Values of mean nearest-neighbour distance and minimum direct gap were computed with PBEsol in the unnamed code for 10 crystals of space group C2/m. They are listed below. Unlike the other columns, the mean atomic mass is not calculated but taken from the formula.

| crystal | mean nearest-neighbour distance (Å) | minimum direct gap (eV) | mean atomic mass (u) |
|---|---|---|---|
| Ba2LaTaO6 | 2.169 | 3.75 | 69.1 |
| LaNbO4 | 1.989 | 3.65 | 49.3 |
| Ba2YTaO6 | 2.162 | 3.64 | 64.1 |
| Ba2LaNbO6 | 2.168 | 3.26 | 60.2 |
| InAlN2 | 2.109 | 1.71 | 42.5 |
| Sc4GaN5 | 2.195 | 1.22 | 32.0 |
| SrTaNO2 | 2.118 | 1.16 | 62.9 |
| Sr2NiTeO6 | 2.023 | 0.96 | 45.8 |
| Si | 2.336 | 0.41 | 28.1 |
| InB2N3 | 1.557 | 0.15 | 29.7 |

The mean nearest-neighbour distance ranges from 1.557 Å for InB2N3 to 2.336 Å for Si. A clear trend of the mean nearest-neighbour distance with the minimum direct gap is not found for these crystals.